Volume per atom and formation energy of crystals of space group P4/mmm that contain copper

Listed below are the volume per atom and formation energy of 17 crystals of space group P4/mmm that contain copper. The values were calculated with UPET 0.3.1 at the PET-OMat-S level. The mean atomic mass column is determined by the formula of each crystal, not by the calculations.

| crystal | mean atomic mass (u) | volume per atom (Å³) | formation energy (eV/atom) |
|---|---|---|---|
| Hf2AlCu | 111.88 | 17.740 | -0.23 |
| TaCu2Ru | 102.28 | 13.885 | -0.03 |
| In2Cu | 97.73 | 21.971 | 0.07 |
| Cu3Os | 95.22 | 12.611 | 0.26 |
| CuRu2 | 88.56 | 15.498 | 1.06 |
| Nb2CuRu | 87.61 | 15.693 | -0.01 |
| NiCu3 | 62.33 | 11.470 | 0.01 |
| Co5NiCu2 | 60.06 | 11.111 | 0.09 |
| Al3CuRu2 | 57.77 | 13.509 | -0.57 |
| RbCu4S3 | 54.48 | 18.257 | -0.41 |
| AlNiCu2 | 53.19 | 11.930 | -0.30 |
| TiAlCu2 | 50.49 | 13.822 | -0.21 |
| Ti2AlCu | 46.57 | 15.211 | -0.24 |
| MnAl2Cu | 43.11 | 13.207 | -0.27 |
| Cu4BN2Cl | 41.06 | 12.321 | 0.12 |
| Al4NiCu | 38.36 | 15.618 | -0.23 |
| Al3Cu | 36.12 | 14.871 | -0.09 |

With 21.971 Å³, the volume per atom of In2Cu is the largest in the set. The smallest volume per atom, 11.111 Å³, is calculated for Co5NiCu2. A clear connection between mean atomic mass and volume per atom cannot be established from these data.